**Calculated electron affinity and band gap for films that contain chlorine**

Computed values of the electron affinity and band gap are given for 7 films that contain chlorine. We used HSE06 within VASP 6.6.1. The geometries come from an earlier relaxation with PBEsol.

| crystal | crystal structure | film | electron affinity (eV) | band gap (eV) |
|---|---|---|---|---|
| CuCl(110) | zinc blende | 7.5 Å | 3.39 | 3.1 |
| CsCl(110) | rock salt | 14.6 Å | 1.02 | 5.4 |
| LiCuBrCl(11-20) | P3m1 | 7.8 Å | 2.39 | 4.1 |
| Mg2AsCl(11-20) | R3m | 6.5 Å | 3.71 | 1.3 |
| NaLiCl2(110) | P4/mmm | 5.4 Å | 1.28 | 6.6 |
| Sr2BrCl3(010) | – | 13 Å, Br at the surface | 2.27 | 5.8 |
| LiAgCl2(11-20) | R3m | 8.0 Å | 3.21 | 4.4 |

Mg2AsCl(11-20) has the largest electron affinity in the table, at 3.71 eV. CsCl(110) has the smallest, at 1.02 eV. Crystals with a larger band gap tend to have a smaller electron affinity. The trend is not strict. An exception appears for NaLiCl2(110) and CsCl(110). Their band gaps are 6.6 eV and 5.4 eV, so the band gap of NaLiCl2(110) is larger. Their electron affinities are 1.28 eV and 1.02 eV, so the electron affinity of NaLiCl2(110) is larger.